# Electron affinity, ionisation energy and band gap across a set of films that contain oxygen

The table lists the electron affinity, ionisation energy and band gap of 7 films that contain oxygen, all calculated with PBEsol in SIESTA. Before these calculations, all structures were relaxed with HSE06.

<table>
<tr><th>crystal</th><th>crystal structure</th><th>film</th><th>electron affinity (eV)</th><th>ionisation energy (eV)</th><th>band gap (eV)</th></tr>
<tr><td>TiZnO3(10-11)</td><td>R-3</td><td>16.7 Å</td><td>3.66</td><td>6.6</td><td>3.0</td></tr>
<tr><td>LaNbO4(101)</td><td>I4_1/a</td><td>4.9 Å</td><td>2.08</td><td>6.5</td><td>4.4</td></tr>
<tr><td>AlWO4(110)</td><td>C2/m</td><td>14.5 Å</td><td>4.59</td><td>5.3</td><td>0.8</td></tr>
<tr><td>SrSnO3(001)</td><td>Pnma</td><td>5.7 Å</td><td>2.57</td><td>4.6</td><td>2.0</td></tr>
<tr><td>Sr3Al2O6(101)</td><td>I4/mmm</td><td>11.0 Å</td><td>1.96</td><td>4.3</td><td>2.3</td></tr>
<tr><td>LaZnPO(100)</td><td>P4/nmm</td><td>8.0 Å</td><td>2.42</td><td>3.8</td><td>1.4</td></tr>
<tr><td>BaY2NiO5(100)</td><td>Immm</td><td>5.6 Å</td><td>2.82</td><td>3.0</td><td>0.2</td></tr>
</table>

Taken over the whole table, a larger band gap is mostly found together with a higher ionisation energy. An exception is AlWO4(110) against Sr3Al2O6(101): AlWO4(110) has the higher ionisation energy of the two (5.3 eV against 4.3 eV), yet its band gap of 0.8 eV is smaller than that of Sr3Al2O6(101) (2.3 eV). Among these crystals, LaNbO4(101) has the largest band gap, at 4.4 eV, while BaY2NiO5(100) has the smallest, at 0.2 eV.